Computed volume per atom, effective hole mass and minimum direct gap for crystals of four elements

We calculated the volume per atom, effective hole mass and minimum direct gap of 8 crystals of four elements. The calculations used r2SCAN and were run in VASP 6.6.1.

```
crystal     structure  volume per atom (Å³)  hole mass (mₑ)  minimum direct gap (eV)
CaZnC2O6          R-3                 10.76            2.29                     5.62
GaInTeSe         Ima2                 28.60            0.32                     0.75
Al2GaBiAs2      I-4m2                 25.65            0.12                     0.70
LiSiBS4           I-4                 18.28            0.61                     3.46
SrTi2PbO6       P-6m2                 13.53            2.29                     2.09
AlCd2AgS4       I-42m                 23.26            1.33                     1.84
Al4In2P5N          Cm                 20.17            0.28                     0.31
Li2WSnO6           R3                 10.41            2.52                     3.50
```

GaInTeSe has the largest volume per atom in the table, 28.60 Å³. Li2WSnO6 has the smallest, 10.41 Å³. In general, a larger effective hole mass goes with a smaller volume per atom. GaInTeSe and Al2GaBiAs2 go against this. GaInTeSe has a larger effective hole mass (0.32 mₑ against 0.12 mₑ), yet its volume per atom is larger (28.60 Å³ against 25.65 Å³). The mean volume per atom is 11.57 Å³ for the 3 crystals that contain oxygen, and 23.19 Å³ for the others.

Some of these crystals exist only on paper. The calculations do not show whether all of them can be made.